Density of states near the Fermi level and substitution energy for iodine-doped crystals

This table holds calculated density of states near the Fermi level and substitution energy for 17 iodine-doped crystals. The method is PBE+D3(BJ), and the program is GPAW.

| crystal | crystal structure | defect | DOS within 0.4 eV of the Fermi level (states/eV per atom) | substitution energy (eV) |
|---|---|---|---|---|
| TaSe2 | P6_3/mmc | I-doped, cell of 36 atoms | 0.55 | 0.4 |
| HfTaSe4 | P-6m2 | I-doped, cell of 24 atoms | 0.54 | −0.2 |
| ReSnS4 | P-6m2 | I-doped, cell of 24 atoms | 0.46 | 1.3 |
| Hf2Te2SeS | P3m1 | I-doped, cell of 24 atoms | 0.43 | 0.5 |
| MoSnSe4 | P-6m2 | I-doped, cell of 24 atoms | 0.38 | 0.6 |
| ZrTe2 | CdI2 type | I-doped, −0.75% biaxial strain in the (0001) plane, cell of 27 atoms | 0.37 | −0.5 |
| TaPt2Se2S4 | P-3m1 | I-doped, cell of 36 atoms | 0.35 | 0.7 |
| TaWSe4 | P-6m2 | I-doped, cell of 24 atoms | 0.34 | 0.9 |
| PtSe2 | CdI2 type | I-doped, cell of 27 atoms | 0.31 | 0.7 |
| NbMo3Se4S4 | P3m1 | I-doped, cell of 36 atoms | 0.28 | 0.9 |
| Sn2TeS3 | P3m1 | I-doped, cell of 24 atoms | 0.26 | −0.9 |
| TaMoSe2S2 | P3m1 | I-doped, cell of 24 atoms | 0.26 | 0.5 |
| Hf2TeSe3 | P3m1 | I-doped, cell of 24 atoms | 0.25 | 0.3 |
| TaWMo2Se8 | Pmm2 | I-doped, cell of 24 atoms | 0.25 | 0.8 |
| PtSeS | P3m1 | I-doped, cell of 27 atoms | 0.25 | 1.1 |
| Sn2TeSeS2 | P3m1 | I-doped, +1% biaxial strain in the (0001) plane, cell of 24 atoms | 0.24 | −0.9 |
| NbWMo2S8 | Pmm2 | I-doped, cell of 24 atoms | 0.14 | 0.8 |

The highest density of states near the Fermi level belongs to I-doped TaSe2 (0.55 states/eV per atom), the lowest to I-doped NbWMo2S8 (0.14 states/eV per atom). In this table, density of states near the Fermi level and substitution energy show no clear relation.